### Crystals of four elements: calculated formation energy, elastic constant C33 and elastic constant C12

The following table summarises the formation energy, elastic constant C33 and elastic constant C12 obtained so far for 14 crystals of four elements. Every value comes from a calculation with MACE-MPA-0+D3(BJ), run in MACE 0.3.16.

```
crystal,formation energy (eV/atom),C33 (GPa),C12 (GPa)
Sr2HfSnO6 (P4/m),-3.072,322.63,92.76
LuTaSi2O8 (I-4),-3.184,310.63,176.01
Zn5CdSe2S4 (P3m1),-0.760,130.28,56.53
ZrHf4Ti3S16 (P-3m1),-1.557,35.50,32.63
Mg3ZnSi2O8 (P-3m1),-2.754,341.21,97.73
Mg2SiGeN4 (I-4),-1.037,189.79,112.55
Al2GaInSb4 (P-42m),-0.077,70.36,46.12
ScSb3Te4Se2 (R3m),-0.494,43.64,20.28
Si3Ge6SnPb2 (P31m),0.187,126.58,41.28
TiSn2SeS5 (P3m1),-0.769,33.59,40.98
Ti2AlCuO6 (R3),-2.733,286.81,189.24
K3TaSb2O9 (P-3m1),-2.171,285.07,79.67
LaGaB2O6 (R3),-2.759,137.72,68.92
MgHf2ZnO6 (R3),-3.107,215.67,139.55
```

On the whole, crystals with a higher formation energy tend to have a lower elastic constant C33, although the trend is not without exceptions. The comparison between Si3Ge6SnPb2 and TiSn2SeS5 runs the other way. Although the formation energy of Si3Ge6SnPb2 is higher, at 0.187 eV/atom against −0.769 eV/atom, its elastic constant C33 is higher, at 126.58 GPa against 33.59 GPa. For the rest of the table the mean formation energy is −0.644 eV/atom, whereas for the 7 crystals that contain oxygen it is −2.826 eV/atom. The highest formation energy in the table belongs to Si3Ge6SnPb2 (0.187 eV/atom), and the lowest to LuTaSi2O8 (−3.184 eV/atom).